Calculated distance to the site's neighbours and maximum gap near the Fermi level for point defects in crystals that contain gallium

The table lists distance to the site's neighbours and maximum gap near the Fermi level for 17 point defects in crystals that contain gallium. All values are calculated with PBE+D3(BJ) in GPAW.

```
crystal      crystal structure                                              defect  mean distance to neighbours (Å)  max. gap near the Fermi level (eV)
GaSBr                     Pmmn                           I-doped, cell of 24 atoms                            2.726                               1.405
Ga2CS                      R3m                          Se-doped, cell of 28 atoms                            2.492                               0.909
GaS                   P6_3/mmc                          Cl-doped, cell of 32 atoms                            2.586                               0.887
Ga4SeS3                   P3m1                          As-doped, cell of 32 atoms                            2.409                               0.715
GaInTeSe                   R3m  14.3% Hg, −2.4% biaxial strain in the (0001) plane                            2.674                               0.611
Ga2SeS                    P3m1                          As-doped, cell of 48 atoms                            2.424                               0.599
GaInSe2                 P6_3mc  6.25% Br, −1.5% biaxial strain in the (0001) plane                            2.666                               0.514
GaP                zinc blende                                            12.5% Ge                            2.407                               0.513
GaInSeS                    R3m                          Hg-doped, cell of 28 atoms                            2.664                               0.452
GaSe                  P6_3/mmc                          As-doped, cell of 32 atoms                            2.424                               0.441
Ga4Se3S                   P3m1    6.25% Zn, +2% biaxial strain in the (0001) plane                            2.399                               0.412
Ga3InSe4                    Cm                                            8.33% Si                            2.428                               0.408
Ga3InSe2S2                P3m1                          Sn-doped, cell of 32 atoms                            2.618                               0.345
Ga2In2TeSe3               P3m1                                            8.33% Cl                            2.712                               0.321
Ga4TeSe2S                 P3m1                          Hg-doped, cell of 32 atoms                            2.626                               0.305
GaIn3Se4                    Pm                                            8.33% Sn                            2.710                               0.263
Ga2TeSe                   P3m1                          Sb-doped, cell of 32 atoms                            2.623                               0.203
```

I-doped GaSBr has the largest maximum gap near the Fermi level (1.405 eV), and Sb-doped Ga2TeSe has the smallest maximum gap near the Fermi level (0.203 eV). Distance to the site's neighbours shows no clear dependence on maximum gap near the Fermi level among these crystals. The 13 crystals that contain selenium have a mean maximum gap near the Fermi level of 0.430 eV, the others 0.928 eV.